**Minimum direct gap and density: results for crystals that contain lithium**

This table holds minimum direct gap and density for 13 crystals that contain lithium. The calculations used PBEsol as implemented in VASP.

```
crystal,minimum direct gap (eV),density (g/cm³)
ThLi2N2 (P-3),2.266,7.106
Cs2LiSbI6 (Fm-3m),2.135,4.684
LiGaS2 (Pna2_1),2.927,2.956
LiNbS3 (R-3),1.068,3.446
LiTaGeO5 (C2/c),3.805,5.608
Li3BiTe3 (R3c),1.759,5.326
LiSiBS4 (I-4),2.915,2.297
Li2HfF6 (P-31m),7.744,5.201
NaLi4F5 (I4/mmm),7.838,2.655
RbLiTa2O6 (R32),2.300,7.363
Li4IN (R-3m),1.913,3.061
KLiSb2F12 (R-3m),5.013,2.902
Li2SnBr4Cl2 (I4/mmm),1.380,3.422
```

- Knowing the density of a crystal here does not tell much about its minimum direct gap.
- Of all crystals here, RbLiTa2O6 has the highest density (7.363 g/cm³) and LiSiBS4 the lowest density (2.297 g/cm³).
- The mean density is 2.900 g/cm³ for the 3 crystals that contain sulfur and 4.733 g/cm³ for the rest.